Computed values of the shear modulus, bulk modulus and density are given for 11 crystals that contain indium. We used r2SCAN within VASP 6.6.1.

<table>
<tr><th>crystal</th><th>structure</th><th>shear modulus (GPa)</th><th>bulk modulus (GPa)</th><th>density (g/cm³)</th></tr>
<tr><td>InI</td><td>CsCl type</td><td>7</td><td>19.7</td><td>5.36</td></tr>
<tr><td>Cs2InAgBr6</td><td>Fm-3m</td><td>11</td><td>26.4</td><td>4.74</td></tr>
<tr><td>SrIn2</td><td>P6/mmm</td><td>18</td><td>27.5</td><td>5.65</td></tr>
<tr><td>In2BiSb</td><td>P-4m2</td><td>19</td><td>39.8</td><td>6.31</td></tr>
<tr><td>In2BiP</td><td>P-4m2</td><td>22</td><td>48.4</td><td>6.16</td></tr>
<tr><td>In2SbAs</td><td>P-4m2</td><td>25</td><td>49.6</td><td>5.56</td></tr>
<tr><td>In2CuAsTe2</td><td>I-4m2</td><td>24</td><td>51.4</td><td>5.81</td></tr>
<tr><td>In4SbAs3</td><td>P-43m</td><td>26</td><td>52.8</td><td>5.54</td></tr>
<tr><td>InAs</td><td>Pa-3</td><td>31</td><td>56.2</td><td>6.04</td></tr>
<tr><td>Al2InP3</td><td>Imm2</td><td>46</td><td>83.2</td><td>3.29</td></tr>
<tr><td>AlIn2N3</td><td>P-3m1</td><td>121</td><td>209.2</td><td>7.39</td></tr>
</table>

- The shear modulus spans from 7 GPa for InI to 121 GPa for AlIn2N3.
- A higher shear modulus usually goes with a higher bulk modulus in this set.
- The trend does not hold for In2SbAs and In2CuAsTe2. In2SbAs has a shear modulus of 25 GPa, which is higher than the 24 GPa of In2CuAsTe2. Its bulk modulus of 49.6 GPa is still lower than the 51.4 GPa of In2CuAsTe2.